The table lists mean nearest-neighbour distance and density for 12 crystals that contain silicon, calculated with PET-MAD-S 1.6 in UPET. Mean atomic mass follows directly from composition and needs no calculation.

| crystal | mean nearest-neighbour distance (Å) | mean atomic mass (u) | density (g/cm³) |
|---|---|---|---|
| HfSi4GeN8 (Pm) | 1.7562 | 34.0 | 4.8 |
| SiO2 (Pbca) | 1.7542 | 20.0 | 4.1 |
| Si5GeP8 (Cc) | 2.2412 | 32.9 | 2.6 |
| SiGeSn (Cm) | 2.4733 | 73.1 | 4.8 |
| Cu2HgSiTe3Se (P1) | 2.4927 | 102.2 | 6.3 |
| Si5Sn3Pb6 (R3m) | 2.6606 | 124.3 | 6.5 |
| TaSi2 (P6_422) | 2.5656 | 79.0 | 9.2 |
| CaCu2Si2 (I4/mmm) | 2.5236 | 44.7 | 4.6 |
| Pd4SiSn3 (R3) | 2.5664 | 101.2 | 9.4 |
| Si4GeC3 (Pm) | 1.9459 | 27.6 | 3.7 |
| SiGe2C (Pmm2) | 2.1611 | 46.3 | 4.6 |
| ZnSiP2 (Ama2) | 2.2557 | 38.9 | 3.4 |

Crystals with a higher density mostly have a higher mean atomic mass as well. Compare HfSi4GeN8 and CaCu2Si2: density is 4.8 g/cm³ and 4.6 g/cm³, mean atomic mass is 34.0 u and 44.7 u. So HfSi4GeN8 has the higher density but the lower mean atomic mass. Density is mean atomic mass divided by volume per atom. The atoms of CaCu2Si2 are heavier than those of HfSi4GeN8, but they also occupy more space, 16.010 Å³ against 11.700 Å³. The larger volume per atom makes CaCu2Si2 the less dense of the two. Of all entries, Pd4SiSn3 shows the highest density (9.4 g/cm³) and Si5GeP8 the lowest (2.6 g/cm³). Mean density: 4.1 g/cm³ for the 5 crystals that contain germanium, 6.2 g/cm³ for the rest.